# Computed defect formation energy, outward shift of the neighbours and maximum shift of a host atom across point defects in crystals that contain rhenium

Listed here are 9 point defects in crystals that contain rhenium with their defect formation energy, outward shift of the neighbours and maximum shift of a host atom, each obtained from a PET-MAD-S 1.6 calculation in UPET 0.3.1.

```json
[
  {"crystal": "PtRuRe2Si2", "crystal structure": "Pmn2_1", "defect": "Pt vacancy, cell of 23 atoms", "defect formation energy (eV)": 2.00, "mean outward shift of neighbours (Å)": -0.226, "max. shift of a host atom (Å)": 0.30},
  {"crystal": "ZrRe2", "crystal structure": "P6_3/mmc", "defect": "Re vacancy (site 1 of 2), cell of 35 atoms", "defect formation energy (eV)": 1.95, "mean outward shift of neighbours (Å)": -0.043, "max. shift of a host atom (Å)": 0.10},
  {"crystal": "Na2Re2AsP", "crystal structure": "P4mm", "defect": "Re vacancy, +3% biaxial strain in the (001) plane, cell of 23 atoms", "defect formation energy (eV)": -0.33, "mean outward shift of neighbours (Å)": -0.036, "max. shift of a host atom (Å)": 0.11},
  {"crystal": "Ti5Re24", "crystal structure": "I-43m", "defect": "Ti vacancy (next to 15 Re and 1 Ti), cell of 28 atoms", "defect formation energy (eV)": 3.14, "mean outward shift of neighbours (Å)": -0.027, "max. shift of a host atom (Å)": 0.12},
  {"crystal": "Ti4NbIr2Re", "crystal structure": "R-3m", "defect": "Re vacancy, cell of 31 atoms", "defect formation energy (eV)": 1.66, "mean outward shift of neighbours (Å)": -0.019, "max. shift of a host atom (Å)": 0.06},
  {"crystal": "Re", "crystal structure": "P6_3/mmc", "defect": "Re vacancy (site 2 of 2), cell of 35 atoms", "defect formation energy (eV)": 3.44, "mean outward shift of neighbours (Å)": -0.017, "max. shift of a host atom (Å)": 0.03},
  {"crystal": "Re3MoTe4S4", "crystal structure": "R3m", "defect": "Mo-on-Te antisite (next to 3 Re), cell of 24 atoms", "defect formation energy (eV)": 3.26, "mean outward shift of neighbours (Å)": -0.014, "max. shift of a host atom (Å)": 0.05},
  {"crystal": "ReMoTe2S2", "crystal structure": "Imm2", "defect": "S vacancy (next to 1 Mo and 2 Re), cell of 23 atoms", "defect formation energy (eV)": 3.47, "mean outward shift of neighbours (Å)": -0.014, "max. shift of a host atom (Å)": 0.10},
  {"crystal": "AlRe2B2", "crystal structure": "Cmmm", "defect": "Al vacancy, cell of 24 atoms", "defect formation energy (eV)": 1.12, "mean outward shift of neighbours (Å)": -0.009, "max. shift of a host atom (Å)": 0.06}
]
```

Among these crystals, the Pt vacancy in PtRuRe2Si2 has the largest maximum shift of a host atom (0.30 Å) and the Re vacancy in Re the smallest (0.03 Å). As a rule, a larger outward shift of the neighbours goes along with a smaller maximum shift of a host atom in this table. For the Al vacancy in AlRe2B2 and the Re vacancy in Re, things go the other way: the Al vacancy in AlRe2B2 leads in outward shift of the neighbours with −0.009 Å against −0.017 Å, but its maximum shift of a host atom is larger, at 0.06 Å compared with 0.03 Å. Here the defects carry no charge, and the energies assume exchange of atoms with the pure elements.